The table below lists electron affinity and ionisation energy for 18 films with (001) faces. All values were calculated with LDA in VASP. The structures were not relaxed with the method used here. That step was done with PBEsol.

```
crystal       crystal structure                     film  electron affinity (eV)  ionisation energy (eV)
CaMgSi(001)                Pnma                   16.5 Å                   2.708                    2.78
TaInO4(001)                P2/c                   10.3 Å                   4.396                    7.08
Si(001)                 diamond         16.3 Å, H-capped                   4.175                    4.98
PbI2(001)                rutile                    4.7 Å                   3.841                    6.30
Hf2SeO3(001)                  –  10 Å, Se at the surface                   4.639                    6.78
TiO2(001)              I4_1/amd                    9.6 Å                   5.195                    6.56
Na4SnS4(001)            P-42_1c                   10.4 Å                   4.110                    6.09
SiGe(001)                  Pmma         22.2 Å, H-capped                   4.040                    4.62
MgTa2O6(001)           P4_2/mnm                   13.8 Å                   5.213                    7.75
ThS2(001)                  Pnma                    4.3 Å                   4.031                    7.01
SnF2(001)              P4_12_12                   10.2 Å                   2.918                    5.72
SiO2(001)              P4_12_12                    5.3 Å                   4.654                    7.95
ZrSiO4(001)              I4_1/a                    5.2 Å                   3.584                    7.71
CaF2(001)                  Pnma                   13.9 Å                   1.398                    8.03
RbFeS2(001)                C2/c                    9.5 Å                   4.614                    4.71
SnO2(001)                  Pa-3                   10.2 Å                   7.012                    7.70
LiAlO2(001)            P4_12_12                   11.0 Å                   2.818                    6.65
CdPbF4(001)                   –   8 Å, Cd at the surface                   4.062                    7.59
```

In this set, the ionisation energy doesn't follow the electron affinity in any clear direction. Similar electron affinity doesn't mean similar ionisation energy here. SiGe(001) and ThS2(001) have 4.040 eV and 4.031 eV for the first, and 4.62 eV and 7.01 eV for the second.